Each row of the table is one of 10 point defects in crystals that contain aluminium, and the columns give the maximum gap near the Fermi level and defect formation energy. These values were obtained by calculation with PBEsol in Quantum ESPRESSO 7.5.

```
crystal	crystal structure	defect	max. gap near the Fermi level (eV)	defect formation energy (eV)
AlGaIn2P4	R3m	Ga-on-Al antisite, cell of 32 atoms	0.8	0.4
AlGaInN3	P3m1	N interstitial, cell of 25 atoms	0.3	3.0
AlInP2	R3m	In-on-Al antisite, cell of 28 atoms	1.3	0.6
AlAs	zinc blende	Al interstitial, cell of 33 atoms	0.3	3.2
Al2GaInN4	Pm	N vacancy (site 3 of 4), cell of 31 atoms	2.2	4.0
Y4AlInN6	P3m1	In-on-Y antisite (site 4 of 4), cell of 36 atoms	1.1	3.9
AlGa3In4N8	P-4	N vacancy (next to 1 Al, 2 Ga and 1 In), cell of 31 atoms	1.2	3.1
Y2ScAlN4	P2/m	Al-on-Y antisite (site 2 of 2), cell of 32 atoms	0.4	1.7
YAl2InN4	P3m1	Y-on-In antisite, +3% biaxial strain in the (0001) plane, cell of 32 atoms	1.6	-2.9
AlGaAsP	Pmm2	As-on-P antisite, cell of 32 atoms	1.1	0.2
```

For maximum gap near the Fermi level and defect formation energy, this table shows no clear relation. Splitting the table helps here. Crystals that contain phosphorus, 3 in all, average 0.4 eV in defect formation energy, and the rest average 2.3 eV. The highest defect formation energy belongs to the N vacancy in Al2GaInN4 (4.0 eV), the lowest to the Y-on-In antisite in YAl2InN4 (-2.9 eV). All defects are taken as neutral. Their energies refer to atoms exchanged with the pure elements.